**A comparison of work function and density of states near the Fermi level across films that contain carbon**

For 15 films that contain carbon, the work function and density of states near the Fermi level were calculated with PBE, using CP2K, and the results are collected in the following table. The structures used here are those obtained from a previous relaxation with PBEsol.

| crystal | crystal structure | film | work function (eV) | DOS within 0.2 eV of the Fermi level (states/eV per atom) |
|---|---|---|---|---|
| HfC(001) | rock salt | 11.5 Å | 4.16 | 0.142 |
| Hf2CN(110) | P4/mmm | 6.8 Å | 2.91 | 0.254 |
| Si3C(11-20) | R3m | 8.2 Å | 4.67 | 0.284 |
| TaNb2C3(001) | I4/mmm | 20.0 Å | 3.57 | 0.316 |
| Hf4C3N(11-20) | R-3m | 6.5 Å | 3.24 | 0.318 |
| MoSi2C3(010) | Imm2 | 19.2 Å | 5.23 | 0.393 |
| TiTaCN(11-20) | R3m | 7.7 Å | 3.62 | 0.430 |
| Si2GeC(11-20) | P3m1 | 5.1 Å | 5.06 | 0.451 |
| TaC(11-20) | WC type | 9.1 Å | 4.15 | 0.543 |
| MoC(110) | zinc blende | 6.6 Å | 5.08 | 0.588 |
| Ta2VC3(001) | Immm | 4.6 Å | 4.27 | 0.714 |
| Ta2Nb3WC3(11-20) | – | 9 Å, W at the surface | 3.75 | 0.730 |
| Zr4CN(010) | Cmmm | 7.7 Å | 3.10 | 0.822 |
| TaVC(11-20) | P3m1 | 4.5 Å | 3.69 | 0.908 |
| Ta3CN2(010) | Imm2 | 4.5 Å | 4.71 | 0.948 |

No clear relation between the density of states near the Fermi level and the work function is evident in this table. Ta3CN2(010) stands at the upper end of the range, with a density of states near the Fermi level of 0.948 states/eV per atom, and HfC(001) at the lower end, with 0.142 states/eV per atom. The 3 crystals that contain hafnium have a mean density of states near the Fermi level of 0.238 states/eV per atom, compared with 0.594 states/eV per atom for the remainder.